Crystals that contain selenium: transverse speed of sound, longitudinal speed of sound, volume per atom and Young's modulus

Using VASP and r2SCAN, the transverse speed of sound, longitudinal speed of sound, volume per atom and Young's modulus were calculated for 8 crystals that contain selenium. The results are tabulated below.

```
crystal      structure  transverse speed of sound (km/s)  longitudinal speed of sound (km/s)  volume per atom (Å³)  Young's modulus (GPa)
CaMg3Se4         Pm-3m                              3.24                                 5.4                22.050                 103.49
GaBiSeO6          P312                              3.22                                 6.1                12.069                 188.06
Ga2CuAgSe4         I-4                              2.07                                 4.1                23.323                  63.76
AlCdCuHgSe4        I-4                              1.89                                 3.9                25.132                  56.98
Mg3Hg2Se5        I-4m2                              1.75                                 3.7                27.537                  43.36
Cd4Se3S          P-43m                              1.73                                 3.8                28.008                  43.32
In2Ag2Te3Se         C2                              1.56                                 3.3                32.477                  38.40
Cd2HgSe3          P3m1                              1.53                                 3.4                29.203                  40.20
```

Among the crystals listed, In2Ag2Te3Se has the largest volume per atom, at 32.477 Å³, while GaBiSeO6 has the smallest, at 12.069 Å³. The ranking by volume per atom is the exact inverse of the ranking by Young's modulus, with no exceptions.